### Computed elastic constant C44 and volume per atom for crystals of two elements

Using UPET 0.3.1 with PET-OMat-S, we computed the elastic constant C44 and volume per atom of 8 crystals of two elements, and the table reports the results.

\begin{tabular}{lrr}
\hline
crystal & C44 (GPa) & volume per atom (Å³) \\
\hline
Li3As (Fm-3m) & 55 & 14.346 \\
TaAl12 (Im-3) & 32 & 17.337 \\
CrNi4 (I4/m) & 149 & 10.792 \\
PtAs2 (Pa-3) & 64 & 18.569 \\
AlMo3 (Cu3Au type) & 83 & 15.473 \\
NbOs2 (cubic Laves) & 121 & 16.264 \\
Nb3Sb (Pm-3n) & 47 & 18.810 \\
NbCo3 (Cu3Au type) & 148 & 12.102 \\
\hline
\end{tabular}

- Of all entries, Nb3Sb shows the largest volume per atom and CrNi4 the smallest, at 18.810 Å³ and 10.792 Å³ respectively.
- As a rule, though not without exceptions, the crystals with the larger volumes per atom show the lower elastic constants C44.
- An example that departs from the trend is NbOs2. Its volume per atom of 16.264 Å³ lies above the 14.346 Å³ of Li3As, yet its elastic constant C44 is higher: 121 GPa against 55 GPa.